The table lists the work function and surface energy of 10 films with (11-20) faces, calculated with PBE in VASP 6.6.1.

| crystal | crystal structure | film | work function (eV) | surface energy (J/m²) |
|---|---|---|---|---|
| NiPd(11-20) | R-3m | 9.4 Å | 4.61 | 1.66 |
| Pt(11-20) | hcp | 6.9 Å | 4.99 | 1.69 |
| Ni2SbTe2(11-20) | P6_3/mmc | 5.8 Å | 4.81 | 0.75 |
| NiPdTeSe(11-20) | P3m1 | 5.9 Å | 4.75 | 0.43 |
| LiCoO2(11-20) | P6_3mc | 7.1 Å | 4.47 | 1.98 |
| GeSn2Pb(11-20) | P3m1 | 6.9 Å | 4.16 | 0.23 |
| TaW2N3(11-20) | P-6m2 | 5.8 Å | 4.50 | 1.93 |
| Ta2AsP(11-20) | P-6m2 | 5.0 Å | 4.45 | 1.95 |
| TiSiN2(11-20) | R-3m | 6.9 Å | 4.09 | 2.18 |
| CdCu2Sn(11-20) | P-6m2 | 6.3 Å | 4.29 | 0.73 |

In this table, the work function and the surface energy show no clear relation. At 4.99 eV, the work function of Pt(11-20) is the largest in the table. That of TiSiN2(11-20), at 4.09 eV, is the smallest.